Calculated maximum gap near the Fermi level, outward shift of the neighbours and maximum shift of a host atom of point defects in crystals that contain indium

The table below gives the maximum gap near the Fermi level, outward shift of the neighbours and maximum shift of a host atom of 9 point defects in crystals that contain indium, all calculated with PBE+D3(BJ) in GPAW.

```
crystal,crystal structure,defect,max. gap near the Fermi level (eV),mean outward shift of neighbours (Å),max. shift of a host atom (Å)
GaInTe2,P-6m2,"Ga vacancy, cell of 31 atoms",0.26,-0.5,1.25
GaInSe2,P-6m2,"In vacancy, cell of 31 atoms",0.33,-0.8,1.34
Ga2InSe3,P3m1,"In vacancy (site 2 of 2), cell of 35 atoms",0.34,-0.7,1.29
Ga3In5Se5S3,Cm,"Se-on-In antisite (site 5 of 5), cell of 32 atoms",0.35,0.1,1.19
Ga3InTeSe3,P1,"Se-on-Te antisite (site 1 of 2), cell of 32 atoms",0.39,-0.1,0.07
GaInSeS,P3m1,"Ga vacancy (next to 1 Ga and 3 S), cell of 31 atoms",0.44,0.0,0.66
Ga3InSe4,P3m1,"In-on-Ga antisite (site 1 of 3), cell of 32 atoms",0.58,0.1,0.20
Ga5InTe6,Cm,"In-on-Ga antisite (site 2 of 5), cell of 36 atoms",0.70,0.1,0.20
GaInS2,R3m,"In-on-Ga antisite, cell of 28 atoms",1.01,0.1,0.16
```

The mean outward shift of the neighbours is 0.1 Å for the 3 crystals that contain sulfur and -0.3 Å for all the others. If you compare two crystals, the one with the larger maximum gap near the Fermi level usually has the larger outward shift of the neighbours as well. Take the Ga vacancy in GaInSeS and the Se-on-In antisite in Ga3In5Se5S3, which do not fit: the maximum gap near the Fermi level of the Ga vacancy in GaInSeS is larger (0.44 eV, against 0.35 eV for the Se-on-In antisite in Ga3In5Se5S3), whilst its outward shift of the neighbours is smaller (0.0 Å, against 0.1 Å).